**Crystals of space group P4mm that contain arsenic: density and mean nearest-neighbour distance**

Calculated values of density and mean nearest-neighbour distance for 15 crystals of space group P4mm that contain arsenic follow. Method: PET-OMat-S. Program: UPET 0.3.1. The mean atomic mass requires no calculation beyond the formula.

| crystal | mean atomic mass (u) | density (g/cm³) | mean nearest-neighbour distance (Å) |
|---|---|---|---|
| In3AsP2 | 80.22 | 5.793 | 2.60 |
| Al2TlAsC | 69.06 | 5.468 | 2.28 |
| Ca2Li2SbAs | 48.45 | 2.644 | 2.72 |
| Li2Mg2BiAs | 57.73 | 4.655 | 2.74 |
| Zn2CdAsP | 69.81 | 5.335 | 2.54 |
| Cu2SiAsP | 52.21 | 5.300 | 2.49 |
| Li2Fe2AsP | 38.58 | 4.588 | 2.38 |
| BaPd2AsP | 91.21 | 6.899 | 2.67 |
| Fe2Cu2AsP | 57.45 | 7.638 | 2.29 |
| Y2AlCo2As | 66.26 | 5.918 | 2.59 |
| Cu2SnAsP | 70.34 | 5.846 | 2.53 |
| Na4Mn4As3P | 47.29 | 4.360 | 2.58 |
| Mn3CuAs2 | 63.03 | 7.514 | 2.45 |
| Zn2PbAsP | 88.77 | 6.095 | 2.61 |
| NbCrW2AsP | 103.08 | 11.320 | 2.57 |

No trend links the mean nearest-neighbour distance to the mean atomic mass among the listed crystals. Range of the mean nearest-neighbour distance: from 2.28 Å for Al2TlAsC to 2.74 Å for Li2Mg2BiAs.